**Crystals of four elements, formation energy, Poisson's ratio, elastic constant C11 and elastic constant C12**

This entry collects formation energy, Poisson's ratio, elastic constant C11 and elastic constant C12 of 19 crystals of four elements. We calculated everything with PET-OMat-S, using UPET.

| crystal | formation energy (eV/atom) | Poisson's ratio | C11 (GPa) | C12 (GPa) |
|---|---|---|---|---|
| Zr2SiGeS2 (P-4m2) | -1.190 | 0.21 | 225.38 | 68.5 |
| Ga4SbAs2P (P-42m) | -0.268 | 0.23 | 92.34 | 38.4 |
| V4MoAs4C (P3m1) | -0.303 | 0.25 | 241.32 | 83.7 |
| Hf2NbCN2 (P-3m1) | -1.295 | 0.25 | 451.41 | 143.8 |
| LiSnTeSe (R3m) | -0.595 | 0.26 | 63.86 | 27.8 |
| Al2InAs2P (I-4m2) | -0.416 | 0.27 | 118.93 | 27.2 |
| CuPtIrRu (P4mm) | -0.032 | 0.28 | 455.07 | 110.0 |
| VMo4Si2Ge (I4/mcm) | -0.346 | 0.29 | 389.38 | 157.0 |
| CsRbSnBr6 (F-43m) | -1.383 | 0.29 | 11.41 | 5.8 |
| InBPN (P3m1) | -0.164 | 0.29 | 223.51 | 62.0 |
| ZrTiRuN3 (P3m1) | -1.005 | 0.31 | 455.01 | 168.2 |
| CdCuGe2P4 (I-4) | -0.063 | 0.31 | 98.35 | 62.5 |
| Al3FeNi3Ag (P4mm) | -0.384 | 0.32 | 195.02 | 130.7 |
| Y2ScGaN4 (P-42m) | -1.202 | 0.34 | 167.49 | 104.5 |
| CoNiCuMo (I-4m2) | 0.115 | 0.35 | 261.68 | 201.4 |
| Hg3SnTe2S2 (P4/mmm) | -0.046 | 0.35 | 80.43 | 38.1 |
| TiAlCoPt (P4mm) | -0.704 | 0.36 | 175.98 | 125.2 |
| Mn2Cd4Se3S3 (P3m1) | -0.571 | 0.36 | 70.66 | 42.1 |
| Co2Ni6Si3Ge (P3m1) | -0.403 | 0.37 | 316.75 | 220.5 |

Sorting by elastic constant C11 leaves the formation energy column without any clear trend.